We calculated the bulk modulus, elastic constant C11 and density of 12 crystals of four elements with SevenNet-0 as implemented in SevenNet, and the table that follows reports the values obtained.

```
crystal      structure  bulk modulus (GPa)  C11 (GPa)  density (g/cm³)
In4CdSb4S          R3m               36.61       52.6              5.2
In2Au3SnBi3       P3m1               53.22       62.9             10.4
LaIn2SiGe         I4mm               55.40       70.6              6.3
Mg4Zn4Se3S5        R3m               56.75       88.6              3.4
InAuPdSn          P3m1               79.24       85.9             10.1
LuMn2AlAs         I4mm               91.95      110.0              7.9
Ba2TiPbO6         P4mm               98.55      212.3              6.9
ZnIn6GeN8         P3m1              119.46      191.9              6.5
La2LuY3O9         P3m1              129.35      200.9              6.6
YV2InO8            I-4              137.44      217.6              5.1
La2NiSiO6       P4/mmm              175.82      307.7              6.8
Hf2NbCN2         P-3m1              303.55      430.6             11.5
```

At the upper end of the elastic constant C11 values stands Hf2NbCN2 with 430.6 GPa, and at the lower end stands In4CdSb4S with 52.6 GPa. The elastic constant C11 and the bulk modulus broadly rise together: crystals whose elastic constant C11 is higher usually also have a higher bulk modulus. One pair that departs from this trend is Mg4Zn4Se3S5 and InAuPdSn. Although the elastic constant C11 of Mg4Zn4Se3S5 is higher (88.6 GPa compared with 85.9 GPa), its bulk modulus of 56.75 GPa is lower than the 79.24 GPa found for InAuPdSn.